### Maximum zone-centre phonon frequency without LO shift, mean nearest-neighbour distance and minimum optical phonon frequency for a set of crystals of space group Fm-3m that contain zinc

The table below lists the maximum zone-centre phonon frequency without LO shift, mean nearest-neighbour distance and minimum optical phonon frequency of 11 crystals of space group Fm-3m that contain zinc, all of which were calculated with MACE-MPA-0 in MACE 0.3.16.

| crystal | max. phonon at Γ, no LO shift (cm⁻¹) | mean nearest-neighbour distance (Å) | min. optical phonon at Γ (cm⁻¹) |
|---|---|---|---|
| Li3Zn | 350.06 | 2.7873 | 154.62 |
| Li6ZnCl8 | 386.39 | 2.5406 | 91.35 |
| Cs2ZnMoF6 | 476.04 | 2.4165 | -68.41 |
| Ba2ZnSeO6 | 558.52 | 2.1004 | 102.49 |
| Ba2ZnSO6 | 581.85 | 1.9939 | 80.78 |
| Ba2ZnTeO6 | 642.18 | 2.1847 | 110.80 |
| Ba2ZnMoO6 | 735.22 | 2.1685 | 94.71 |
| La2ZrZnO6 | 791.66 | 2.2005 | -274.45 |
| La2HfZnO6 | 805.63 | 2.1949 | -270.58 |
| ScZn2SbO6 | 877.36 | 2.1342 | -327.04 |
| TaZn2AlO6 | 911.68 | 2.0416 | -316.10 |

Among these crystals, TaZn2AlO6 has the highest maximum zone-centre phonon frequency without LO shift, at 911.68 cm⁻¹, while Li3Zn has the lowest, at 350.06 cm⁻¹. In most cases, the crystals whose minimum optical phonon frequency is higher are those whose maximum zone-centre phonon frequency without LO shift is lower. The comparison between Ba2ZnTeO6 and Li6ZnCl8 runs the other way. Although the minimum optical phonon frequency of Ba2ZnTeO6 is higher, at 110.80 cm⁻¹ against 91.35 cm⁻¹, its maximum zone-centre phonon frequency without LO shift is higher, at 642.18 cm⁻¹ against 386.39 cm⁻¹. The comparison of Ba2ZnMoO6 with Cs2ZnMoF6 also runs against the trend, since Ba2ZnMoO6 reaches a higher minimum optical phonon frequency (94.71 cm⁻¹ versus -68.41 cm⁻¹) but its maximum zone-centre phonon frequency without LO shift (735.22 cm⁻¹) is higher than that of Cs2ZnMoF6 (476.04 cm⁻¹). The values Ba2ZnSO6 581.85 cm⁻¹, Ba2ZnSeO6 558.52 cm⁻¹, Ba2ZnTeO6 642.18 cm⁻¹, where one element is replaced by the next one down its group, show no steady trend in the maximum zone-centre phonon frequency without LO shift. In the phonon table below, a negative frequency stands for an imaginary one, which means the structure is not stable in this form. Whether each of these crystals can be prepared is not something the calculations can answer, and a number of them exist only on paper.